Band gaps of crystals of space group R3m that contain sulfur

Below are 15 crystals of space group R3m that contain sulfur with their band gaps. We computed them with HSE06, using the unnamed plane-wave code. The relaxed structures come from r2SCAN. Unlike the other columns, the mean atomic mass follows directly from the formula.

```
crystal     mean atomic mass (u)  band gap (eV)
Hg5Se4S                    135.1           0.00
In4CdSb4S                  109.1           0.26
CuGePS                      49.8           0.64
Cd5Te2SeS2                  96.0           0.86
Cd2TeS                      96.1           0.87
CuSiAsS                     49.7           1.03
Zn2TeS                      72.6           1.27
Zn3Hg2SeS4                  80.5           1.28
Cd5Se4S                     91.0           1.52
Zn2CdHgS4                   71.5           1.65
Al4CdAs4S                   55.2           2.27
AgCSN                       41.5           3.40
ZnS                         48.7           3.44
Na3TaSe3S                   64.9           3.71
LiCSN                       16.3           5.57
```

A larger band gap tends to go with a lower mean atomic mass. Not all crystals follow this. Cd5Se4S has a larger band gap than CuGePS, 1.52 eV against 0.64 eV. Its mean atomic mass, 91.0 u, is still higher than the 49.8 u of CuGePS. LiCSN has the largest band gap, at 5.57 eV. Hg5Se4S has the smallest band gap, at 0.00 eV.